All values in the table come from MACE-MPA-0 calculations in MACE, and they cover the density and lattice parameter a of 9 crystals of space group Pa-3 that contain selenium.

| crystal | density (g/cm³) | a (Å) |
|---|---|---|
| SnSe2O6 | 4.188 | 8.39 |
| HgSe2 | 7.365 | 6.86 |
| PdSe2 | 7.168 | 6.26 |
| PtSe2 | 9.782 | 6.21 |
| MoSe2 | 7.174 | 6.17 |
| IrSe2 | 10.391 | 6.07 |
| RuSe2 | 7.888 | 6.02 |
| OsSe2 | 10.768 | 5.99 |
| FeSe2 | 7.432 | 5.76 |

Where the lattice parameter a is larger, the density tends to be lower. Against this, IrSe2 has a larger lattice parameter a than FeSe2 (6.07 Å against 5.76 Å), while its density is higher: 10.391 g/cm³ against 7.432 g/cm³. MoSe2 and IrSe2 have nearly the same lattice parameter a (6.17 Å and 6.07 Å), but clearly different values of the density: 7.174 g/cm³ against 10.391 g/cm³.